This report covers 19 crystals that contain arsenic. Their bulk modulus and shear modulus were obtained from PET-OMat-S calculations carried out with UPET 0.3.1.

```
crystal          structure  bulk modulus (GPa)  shear modulus (GPa)
BaSrZnAs2             P3m1               35.11                17.62
Cu3AsSe3S              R3m               65.57                17.83
In8Sb3As5             Pmm2               42.96                21.40
Al2Ga2Bi3As           Fmm2               41.52                24.30
MgSiAs2             Pna2_1               57.24                27.40
Al2GaIn5As8             Pm               53.40                29.01
Al5Ga6InSb9As3          Cm               48.00                29.02
MgSiAsP         I2_12_12_1               63.93                30.95
AlIn2As2P               Cm               57.02                31.22
Mn4SbAs3             P-6m2               50.53                35.44
GaAl3As4             Pm-3m               80.39                36.88
Al8SbAs7              Pmm2               64.49                37.80
Al5As3P2                Cm               72.62                41.97
Al3Ga2As3P2             Cm               69.26                42.00
AlGaAsP         I2_12_12_1               70.41                43.32
Al3AsP2                 Cm               77.26                43.92
Al3BAs4              P-43m               76.15                49.07
Fe3NiSb7As              Pm               88.35                49.10
GaNi2As             Pmc2_1              125.15                49.98
```

The bulk modulus and the shear modulus broadly move together here. Where the bulk modulus is higher, the shear modulus is mostly higher too. An example that breaks the trend is Cu3AsSe3S, which has a higher bulk modulus than Mn4SbAs3 (65.57 GPa and 50.53 GPa) but a shear modulus that is lower (17.83 GPa and 35.44 GPa). With nearly equal bulk modulus (65.57 GPa and 64.49 GPa), Cu3AsSe3S and Al8SbAs7 still end up with quite different values of the shear modulus, 17.83 GPa and 37.80 GPa.